Calculated values of the density and mean nearest-neighbour distance are reported for 19 crystals that contain tantalum. VASP was used throughout, with vdW-DF-cx as the method. The mean atomic mass in the table is not a result of the calculations but follows directly from the chemical formula.

```json
[
  {"crystal": "Ta3WC4 (Pmmm)", "mean atomic mass (u)": 97, "density (g/cm³)": 14.802, "mean nearest-neighbour distance (Å)": 2.21},
  {"crystal": "HfTaSe4 (P-6m2)", "mean atomic mass (u)": 113, "density (g/cm³)": 8.367, "mean nearest-neighbour distance (Å)": 2.64},
  {"crystal": "Zr2TaSi2 (P4/mbm)", "mean atomic mass (u)": 84, "density (g/cm³)": 8.022, "mean nearest-neighbour distance (Å)": 2.58},
  {"crystal": "TaCo6W (P4/mmm)", "mean atomic mass (u)": 90, "density (g/cm³)": 13.081, "mean nearest-neighbour distance (Å)": 2.50},
  {"crystal": "Ta8Ni3Pt (P422)", "mean atomic mass (u)": 152, "density (g/cm³)": 15.908, "mean nearest-neighbour distance (Å)": 2.55},
  {"crystal": "TaNbN2 (Imm2)", "mean atomic mass (u)": 75, "density (g/cm³)": 11.682, "mean nearest-neighbour distance (Å)": 2.22},
  {"crystal": "Ca2TaInO6 (P4/mmm)", "mean atomic mass (u)": 47, "density (g/cm³)": 5.856, "mean nearest-neighbour distance (Å)": 2.12},
  {"crystal": "LiTa2AgO6 (R3)", "mean atomic mass (u)": 57, "density (g/cm³)": 8.273, "mean nearest-neighbour distance (Å)": 2.00},
  {"crystal": "TaWSe4 (P-6m2)", "mean atomic mass (u)": 113, "density (g/cm³)": 9.052, "mean nearest-neighbour distance (Å)": 2.57},
  {"crystal": "LiTaO3 (R3c)", "mean atomic mass (u)": 47, "density (g/cm³)": 7.364, "mean nearest-neighbour distance (Å)": 1.95},
  {"crystal": "Ta4NiPt (I422)", "mean atomic mass (u)": 163, "density (g/cm³)": 16.528, "mean nearest-neighbour distance (Å)": 2.61},
  {"crystal": "TaN (WC type)", "mean atomic mass (u)": 97, "density (g/cm³)": 15.088, "mean nearest-neighbour distance (Å)": 2.22},
  {"crystal": "TaRh6W (P4/mmm)", "mean atomic mass (u)": 123, "density (g/cm³)": 14.446, "mean nearest-neighbour distance (Å)": 2.69},
  {"crystal": "Ta2Ni (I4/mcm)", "mean atomic mass (u)": 140, "density (g/cm³)": 15.231, "mean nearest-neighbour distance (Å)": 2.55},
  {"crystal": "TaC (rock salt)", "mean atomic mass (u)": 96, "density (g/cm³)": 14.491, "mean nearest-neighbour distance (Å)": 2.23},
  {"crystal": "Ta3NbC4 (Pmmm)", "mean atomic mass (u)": 85, "density (g/cm³)": 12.773, "mean nearest-neighbour distance (Å)": 2.22},
  {"crystal": "TaN (P-62m)", "mean atomic mass (u)": 97, "density (g/cm³)": 14.295, "mean nearest-neighbour distance (Å)": 2.08},
  {"crystal": "Ta8NiPt3 (P422)", "mean atomic mass (u)": 174, "density (g/cm³)": 17.140, "mean nearest-neighbour distance (Å)": 2.61},
  {"crystal": "TaMoN2 (Imm2)", "mean atomic mass (u)": 76, "density (g/cm³)": 12.211, "mean nearest-neighbour distance (Å)": 2.18}
]
```

In most cases, the mean nearest-neighbour distance is larger where the mean atomic mass is higher. An exception is found for Ta3WC4 and Zr2TaSi2. The mean atomic mass of Ta3WC4 is higher (97 u against 84 u), yet its mean nearest-neighbour distance is smaller (2.21 Å against 2.58 Å). The largest mean nearest-neighbour distance in the table is found for TaRh6W (2.69 Å), and the smallest for LiTaO3 (1.95 Å).